This exercise uses calculated data for 17 crystals that contain sulfur. The table gives bulk modulus and maximum zone-centre phonon frequency without LO shift, obtained with r2SCAN in the unnamed code.

\begin{tabular}{lrrr}
\hline
crystal & structure & bulk modulus (GPa) & max. phonon at Γ, no LO shift (cm⁻¹) \\
\hline
Sn2SeS & P4/mmm & 55 & 94.28 \\
BaS & rock salt & 45 & 146.48 \\
Sn4S5 & I4/m & 51 & 204.67 \\
ZrS & rock salt & 141 & 242.15 \\
Ni2SeS & P-6m2 & 134 & 243.18 \\
ThSbS & P4/nmm & 89 & 248.67 \\
Zr3Te2S & R32 & 109 & 254.50 \\
CdHg4S5 & I-4m2 & 59 & 273.20 \\
CdHg3SeS3 & Amm2 & 56 & 277.86 \\
Y2S3 & P-3m1 & 72 & 308.48 \\
ZnS & P6\_3mc & 78 & 342.00 \\
AlGaIn2S6 & P-6m2 & 85 & 445.10 \\
BeCd3Se2S2 & Cmm2 & 62 & 461.35 \\
FeRuS4 & P2/m & 161 & 463.01 \\
AuPS4 & I-4 & 26 & 521.39 \\
Na3PSe2S2 & Fmm2 & 24 & 544.89 \\
ZnBe3SeS3 & R3m & 86 & 620.14 \\
\hline
\end{tabular}

We look for a trend between the maximum zone-centre phonon frequency without LO shift and the bulk modulus. This table shows none. The bulk modulus ranges from 24 GPa for Na3PSe2S2 to 161 GPa for FeRuS4. So FeRuS4 has the highest value, and Na3PSe2S2 has the lowest. Compare BeCd3Se2S2 and FeRuS4. Their maximum zone-centre phonon frequencies without LO shift are nearly equal, 461.35 cm⁻¹ and 463.01 cm⁻¹. Their bulk moduli differ clearly, 62 GPa against 161 GPa.